A table of distance to the site's neighbours, change in volume per atom and substitution energy for point defects in crystals that contain gallium

Each of the 10 point defects in crystals that contain gallium in this table has its distance to the site's neighbours, change in volume per atom and substitution energy from a SevenNet-0 calculation run in SevenNet 0.13.0.

<table>
<tr><th>crystal</th><th>crystal structure</th><th>defect</th><th>mean distance to neighbours (Å)</th><th>change in volume (%)</th><th>substitution energy (eV)</th></tr>
<tr><td>AlGaIn2N4</td><td>P3m1</td><td>Cd-doped, cell of 32 atoms</td><td>2.2530</td><td>3.29</td><td>4.02</td></tr>
<tr><td>ZnGa2O4</td><td>spinel</td><td>Au-doped, cell of 28 atoms</td><td>2.1655</td><td>2.89</td><td>4.20</td></tr>
<tr><td>Al2GaP3</td><td>P3m1</td><td>Sn-doped, cell of 24 atoms</td><td>2.5447</td><td>1.91</td><td>1.24</td></tr>
<tr><td>Sc2GaInN4</td><td>I4/mmm</td><td>Cd-doped, cell of 32 atoms</td><td>2.3772</td><td>1.85</td><td>1.36</td></tr>
<tr><td>Ga2Te5</td><td>I4/m</td><td>Sn-doped, cell of 28 atoms</td><td>2.8252</td><td>1.35</td><td>0.42</td></tr>
<tr><td>Al2GaInAsP3</td><td>Cm</td><td>Mg-doped, cell of 48 atoms</td><td>2.5194</td><td>0.82</td><td>0.57</td></tr>
<tr><td>Sc2AlGaIn2N6</td><td>Pmm2</td><td>Sn-doped, cell of 24 atoms</td><td>2.2376</td><td>0.16</td><td>0.89</td></tr>
<tr><td>Al4GaP5</td><td>Imm2</td><td>Ge-doped, cell of 30 atoms</td><td>2.4247</td><td>0.10</td><td>1.28</td></tr>
<tr><td>ScGaInN3</td><td>P3m1</td><td>Si-doped, cell of 24 atoms</td><td>2.1261</td><td>−1.18</td><td>−0.28</td></tr>
<tr><td>YGaN2</td><td>P-4m2</td><td>Sc-doped, cell of 32 atoms</td><td>2.1168</td><td>−1.67</td><td>−0.61</td></tr>
</table>

No other crystal in the table reaches the substitution energy of Au-doped ZnGa2O4, 4.20 eV, and none falls below that of Sc-doped YGaN2, −0.61 eV. Crystals with a larger change in volume per atom tend to have a higher substitution energy as well. Sn-doped Ga2Te5 and Ge-doped Al4GaP5 do not fit the pattern. The change in volume per atom of Sn-doped Ga2Te5, 1.35 %, is larger than that of Ge-doped Al4GaP5, 0.10 %, but its substitution energy is lower: 0.42 eV versus 1.28 eV. The energies given are those of neutral defects, where atoms are exchanged with the pure elements.